Using VASP 6.6.1 with PBE, mean nearest-neighbour distance and density were calculated for 9 crystals of two elements. The table gives the results. The mean atomic mass is not a calculated result. It follows directly from the formula.

```
crystal          mean atomic mass (u)  mean nearest-neighbour distance (Å)  density (g/cm³)
CuAu4 (R-3m)                   170.29                                2.775             16.7
Rb2O (R-3m)                     62.31                                2.794              3.0
BP (rock salt)                  20.89                                2.159              3.4
HfTa (I4_1/amd)                179.72                                2.960             15.0
Te5S3 (Pm-3m)                   91.77                                2.993              5.7
Zn3Cd (I4/mmm)                  77.14                                2.900              7.4
LiMg (P4/mmm)                   15.62                                2.972              1.3
LaCu5 (P6/mmm)                  76.11                                2.627              7.9
MnZn3 (P4/mmm)                  62.77                                2.676              7.5
```

At 16.7 g/cm³, the density of CuAu4 is the highest in the set, while LiMg sits at the bottom with 1.3 g/cm³. The density mostly follows the mean atomic mass: the higher the one, the higher the other, with some exceptions. Compare Te5S3 with LaCu5. The mean atomic mass of Te5S3 is 91.77 u, that of LaCu5 76.11 u, and yet the density of Te5S3 (5.7 g/cm³) is lower than that of LaCu5 (7.9 g/cm³). Volume per atom of Te5S3 is 26.82 Å³, against 16.08 Å³ for LaCu5. That is why Te5S3 is the less dense of the two even with heavier atoms. Density is mean atomic mass over volume per atom.